### Degree of spin polarisation near the Fermi level and net spin moment per atom of crystals that contain iron

We calculate the degree of spin polarisation near the Fermi level and net spin moment per atom of 13 crystals that contain iron with LDA in CP2K 2026.2 and collect the values in the table below. The calculations start from structures already relaxed with PBE.

| crystal | structure | degree of spin polarisation (%) | net moment per atom (μB) |
|---|---|---|---|
| YFe2B2 | I4/mmm | 45.9 | 0.264 |
| Cr3FeSi4 | R3 | 7.3 | 0.352 |
| AlFe | CsCl type | 77.4 | 0.373 |
| MgFeB4 | P6/mmm | 1.0 | 0.412 |
| La2MnFeO6 | Fm-3m | 99.1 | 0.700 |
| FeGe | P6/mmm | 35.8 | 0.700 |
| MnFeGe2 | P2_1 | 50.5 | 0.840 |
| MgFeO2 | R-3m | 100.0 | 1.000 |
| Fe5Cu3 | I4/mmm | 57.8 | 1.666 |
| Fe3Ge | Cu3Au type | 31.2 | 1.683 |
| MnFe2Co | C2/m | 38.9 | 2.160 |
| Fe2Co | Fmmm | 49.5 | 2.340 |
| Fe4Co | Fmmm | 21.7 | 2.373 |

Sorting by the degree of spin polarisation near the Fermi level leaves the net spin moment per atom without any clear pattern. Of all entries, Fe4Co reaches the largest net spin moment per atom (2.373 μB), while YFe2B2 stays at the smallest (0.264 μB).